Results for crystals that contain lithium: calculated volume per atom and band gap

For each of 19 crystals that contain lithium, the volume per atom and band gap given in the table were obtained from PBEsol calculations carried out with VASP.

| crystal | volume per atom (Å³) | band gap (eV) |
|---|---|---|
| LiMgAgTe2 (C2/m) | 27.74 | 0.0 |
| Cs2LiAsBr6 (P4/mmm) | 31.45 | 0.0 |
| Li2NiCuO4 (I-4m2) | 8.22 | 0.0 |
| Li7HfO6 (R3) | 9.53 | 0.0 |
| Li4Zr3Ti (I4mm) | 20.24 | 0.0 |
| LiZn2Al2 (P4/nmm) | 17.34 | 0.0 |
| Li2Ce (cubic Laves) | 22.30 | 0.0 |
| LiVNCl (P-6m2) | 11.71 | 0.0 |
| LiAgO (half-Heusler) | 12.46 | 0.0 |
| KLiNb2S6 (R32) | 20.51 | 0.0 |
| LiLaTa2O6 (P4/mmm) | 12.71 | 0.0 |
| LiAuPbN2 (P-4m2) | 14.81 | 0.0 |
| LiAgS2 (Pnnm) | 17.86 | 0.4 |
| CsLiMn3O6 (C2) | 12.81 | 1.1 |
| K2LiBiCl6 (P4/mmm) | 29.73 | 1.5 |
| NaLiO (Pnma) | 9.92 | 3.6 |
| LiTaGeO5 (C2/c) | 12.60 | 3.8 |
| CsLiMoO4 (Cm) | 22.40 | 4.0 |
| Li2HIO (Pnma) | 18.66 | 4.3 |

Among the crystals in the table, Cs2LiAsBr6 has the largest volume per atom, at 31.45 Å³, and Li2NiCuO4 has the smallest volume per atom, at 8.22 Å³. For the crystals listed, volume per atom and band gap appear to be unrelated, at least in any clear way.

Taking separately the 9 crystals that contain oxygen, one finds a mean volume per atom of 13.26 Å³ for them and of 21.37 Å³ for the rest. Li2Ce and CsLiMoO4 have nearly the same volume per atom (22.30 Å³ and 22.40 Å³), yet their band gap values differ clearly, at 0.0 eV against 4.0 eV. Band gaps calculated with PBEsol are usually smaller than measured ones. These calculations do not indicate whether each crystal can be produced. Some of the crystals considered exist only on paper.